**Crystals of space group Cmc2_1: volume per atom and density**

The table below lists the volume per atom and density of 10 crystals of space group Cmc2_1, all calculated with MACE-MPA-0 in MACE.

| crystal | volume per atom (Å³) | density (g/cm³) |
|---|---|---|
| MoP2 | 14.3 | 6.09 |
| Zn2CdO3 | 13.8 | 5.85 |
| La2ZrTiO7 | 14.1 | 5.66 |
| MgCd3O4 | 15.6 | 5.66 |
| Zn2CdTe3 | 32.0 | 5.41 |
| Zn2CdSe3 | 25.7 | 5.16 |
| MgZn2TeSe2 | 26.9 | 4.53 |
| Zn2CdS3 | 22.0 | 4.27 |
| Mg2CdSeS2 | 25.5 | 3.30 |
| K3SbS4 | 31.3 | 2.44 |

Between K3SbS4, at 2.44 g/cm³, and MoP2, at 6.09 g/cm³, lie the densities of all the other crystals. The table shows an opposing tendency: a larger volume per atom usually goes with a lower density. Compare Zn2CdTe3 with Mg2CdSeS2. The volume per atom is larger for Zn2CdTe3, 32.0 Å³ against 25.5 Å³, and still the density of Zn2CdTe3 is higher: 5.41 g/cm³ against 3.30 g/cm³. The larger volume per atom of Zn2CdTe3 would by itself lower its density, but its atoms weigh more on average: 104.3 u against 50.7 u for Mg2CdSeS2. Since density is mean atomic mass over volume per atom, the heavier atoms make Zn2CdTe3 the denser of the two. With a volume per atom of 25.7 Å³ against 25.5 Å³, Zn2CdSe3 and Mg2CdSeS2 look alike, yet their densities differ clearly: 5.16 g/cm³ for Zn2CdSe3, 3.30 g/cm³ for Mg2CdSeS2.